Here are the work function and density of states near the Fermi level for 7 sheets that contain molybdenum. All values were calculated with PBE, using CP2K. These values were computed on structures that had already been relaxed with PBE+D3(BJ).

| crystal | form | work function (eV) | DOS within 0.2 eV of the Fermi level (states/eV per atom) |
|---|---|---|---|
| TaMoSe4 | single layer | 5.39 | 0.6 |
| NbMoSe4 | 3 layers | 5.54 | 0.6 |
| NbMoS4 | single layer | 6.02 | 0.5 |
| ReMoS4 | 3 layers | 4.40 | 0.5 |
| ReMoSe4 | single layer | 4.28 | 0.4 |
| WMoTe4 | 3 layers | 4.30 | 0.2 |
| W3MoTe7Se | 2 layers | 4.34 | 0.2 |

The work function ranges from 4.28 eV for ReMoSe4 to 6.02 eV for NbMoS4. Looking down the columns, the crystals with the higher density of states near the Fermi level usually also have the larger work function. This does not hold for TaMoSe4 and NbMoS4. Although TaMoSe4 has a higher density of states near the Fermi level, 0.6 states/eV per atom against 0.5 states/eV per atom, its work function of 5.39 eV is smaller than the 6.02 eV of NbMoS4.